**Band gaps calculated for crystals that contain gallium**

Calculations with MGGAC, run in VASP, gave the band gaps of 10 crystals that contain gallium, which are listed in the table. Structural relaxation had been carried out earlier with r2SCAN, and the relaxed structures were used as given. No calculation was needed for the mean atomic mass, which followed from the formula.

\begin{tabular}{lrrr}
\hline
crystal & structure & mean atomic mass (u) & band gap (eV) \\
\hline
Al2GaSbN2 & Cm & 45.6 & 0.00 \\
GaCo & CsCl type & 64.3 & 0.00 \\
AlGa2Sb3 & I-4m2 & 88.6 & 1.58 \\
AlGaNi2 & Heusler & 53.5 & 0.00 \\
GaInAs2 & P3m1 & 83.6 & 0.94 \\
Al2GaAsN2 & Cm & 37.8 & 0.19 \\
Ga2Te5 & I4/m & 111.1 & 1.77 \\
AlGaCo2 & Heusler & 53.6 & 0.00 \\
Al2GaInN4 & Amm2 & 36.8 & 2.40 \\
AlGaRu2 & Heusler & 74.7 & 0.00 \\
\hline
\end{tabular}

Within this set, knowing the band gap of a crystal said little about its mean atomic mass.